The outward shift of the neighbours and defect formation energy shown here for 14 point defects in crystals that contain titanium are calculated values. MACE was used, with MACE-MPA-0 as the method.

| crystal | crystal structure | defect | mean outward shift of neighbours (Å) | defect formation energy (eV) |
|---|---|---|---|---|
| MgTi2GeO6 | R3 | Ge vacancy, cell of 39 atoms | 0.064 | -1.090 |
| TiTaNb2C4 | P2/m | Ta-on-Nb antisite (site 2 of 2), cell of 32 atoms | -0.018 | -0.253 |
| Ti2N | I4_1/amd | N vacancy, cell of 29 atoms | 0.026 | 0.261 |
| TiTaRu2 | P4/mmm | Ta-on-Ru antisite, cell of 32 atoms | 0.021 | 0.920 |
| TiSn3S8 | R-3m | S vacancy (next to 2 Sn and 1 Ti), cell of 23 atoms | 0.150 | 1.094 |
| TiAl8Cu2Rh | P422 | Cu vacancy (site 1 of 2), cell of 23 atoms | -0.052 | 1.494 |
| TiAl2 | Cmmm | Al vacancy (site 1 of 3), cell of 35 atoms | -0.029 | 1.604 |
| Ti2SiGe | Pmmm | Ge vacancy, cell of 31 atoms | -0.049 | 1.795 |
| TiRu | CsCl type | Ti vacancy, cell of 31 atoms | 0.015 | 1.970 |
| Ti2NiMo | Heusler | Ni vacancy, cell of 31 atoms | -0.040 | 2.745 |
| TiNbO4 | I-4m2 | Ti vacancy, cell of 29 atoms | 0.172 | 2.833 |
| Ti2CN | P4/mmm | N vacancy, +1% biaxial strain in the (001) plane, cell of 31 atoms | 0.106 | 3.058 |
| TiO2 | Fd-3m | O vacancy, cell of 23 atoms | 0.018 | 5.813 |
| HfTi2GeO8 | Pmmm | Ti vacancy (site 2 of 2), cell of 35 atoms | 0.157 | 14.063 |

The outward shift of the neighbours cannot be told from the defect formation energy here, since no clear relation between the two is found. Of all crystals in the table, the Cu vacancy in TiAl8Cu2Rh has the smallest outward shift of the neighbours (-0.052 Å) and the Ti vacancy in TiNbO4 the largest (0.172 Å).

Only neutral defects are considered, and atoms are taken to be exchanged with the pure elements in the energies given.